Calculated maximum atomic spin moments for crystals that contain nickel

PW91 calculations in FLEUR gave the maximum atomic spin moments listed here for 6 crystals that contain nickel. The structures used here came from an earlier relaxation with LDA. The mean atomic mass needed no calculation beyond the formula.

| crystal | mean atomic mass (u) | max. spin moment of an atom (μB) |
|---|---|---|
| FeNi4 (Immm) | 58.12 | 2.57 |
| CoNiCuPt (Pmmm) | 94.06 | 1.76 |
| FeCoNiPt (Pmmm) | 92.14 | 2.84 |
| MnCoNiPt (Pmmm) | 91.91 | 2.78 |
| NiPt2 (fluorite) | 149.62 | 0.76 |
| CoNiSi (half-Heusler) | 48.57 | 0.90 |

The data gave no sign of a clear link between mean atomic mass and maximum atomic spin moment.